Listed below are 10 films with (010) faces that contain oxygen with their surface energy and band gap, as obtained from PBEsol calculations in GPAW.

| crystal | crystal structure | film | surface energy (J/m²) | band gap (eV) |
|---|---|---|---|---|
| SiO2(010) | Pna2_1 | 7.0 Å | 2.0 | 3.7 |
| In2O3(010) | Pbcn | 8.3 Å | 1.4 | 0.4 |
| MgZnO2(010) | Pmc2_1 | 11.2 Å | 1.3 | 1.7 |
| GeSnO4(010) | P2_1/c | 7.0 Å | 1.2 | 1.8 |
| TiSiO4(010) | Cmmm | 12.6 Å | 1.1 | 1.1 |
| TaNbO5(010) | P2_1/m | 3.8 Å | 0.6 | 2.7 |
| IrWO5(010) | Amm2 | 3.9 Å | 0.6 | 0.0 |
| CdPbO2(010) | P2_1/m | 4.0 Å | 0.5 | 2.2 |
| BaSr4O5(010) | Immm | 5.2 Å | 0.5 | 2.2 |
| AgBiO2(010) | C2/m | 7.1 Å | 0.3 | 1.7 |

Across the table, the band gap ranges from 0.0 eV for IrWO5(010) to 3.7 eV for SiO2(010). A relation between surface energy and band gap cannot be made out from these values.